For 16 point defects in crystals that contain yttrium, the maximum gap near the Fermi level, outward shift of the neighbours and defect formation energy were calculated with PBE using VASP, and the results are collected in the table below.

```
crystal,crystal structure,defect,max. gap near the Fermi level (eV),mean outward shift of neighbours (Å),defect formation energy (eV)
YGa2InO6,R3,"Y-on-In antisite, cell of 40 atoms",2.466,0.04,-4.6
YAuO2,P6_3/mmc,"Y-on-Au antisite, −1.5% biaxial strain in the (0001) plane, cell of 32 atoms",1.631,0.09,-2.4
YN,zinc blende,"N vacancy, cell of 31 atoms",1.111,0.09,0.7
YAl2GaN4,P-42m,"Ga-on-Al antisite, cell of 32 atoms",1.665,0.07,1.7
YScAlN3,Pm,"N vacancy (site 3 of 6), cell of 23 atoms",0.262,0.08,3.1
YSc4N5,C2/m,"N vacancy (next to 4 Sc and 2 Y), cell of 29 atoms",0.433,0.08,3.2
YSc2N3,P2/m,"N vacancy (site 3 of 4), cell of 23 atoms",0.439,0.07,3.3
YClO,P4/nmm,"Cl vacancy, cell of 23 atoms",3.334,-0.04,3.9
Y2O3,P-3m1,"Y vacancy, +1% biaxial strain in the (0001) plane, cell of 29 atoms",4.245,0.21,4.0
YPdSb,half-Heusler,"Y vacancy, cell of 23 atoms",0.268,-0.01,4.1
YSc2InN4,P2/m,"In-on-Sc antisite (site 1 of 2), cell of 32 atoms",0.901,0.06,4.5
YTaO4,P2/c,"Ta-on-Y antisite, cell of 24 atoms",3.659,-0.05,5.8
Y2SiGeO7,Cm,"O vacancy (site 5 of 5), cell of 32 atoms",2.678,-0.18,5.9
Y2Sc3InN6,Cm,"Y vacancy (site 1 of 2), cell of 23 atoms",1.197,0.14,8.4
YSc3In2N6,Pmm2,"Sc vacancy (site 1 of 3), cell of 23 atoms",1.664,0.21,8.5
LaYAlGaO6,R3,"Y vacancy, cell of 39 atoms",4.388,0.26,11.8
```

The Y vacancy in LaYAlGaO6 tops the table for outward shift of the neighbours with 0.26 Å, while the O vacancy in Y2SiGeO7 comes last with -0.18 Å. In this table, the outward shift of the neighbours and the defect formation energy show no clear relationship. The defects are neutral, and their energies are for atoms exchanged with the pure elements.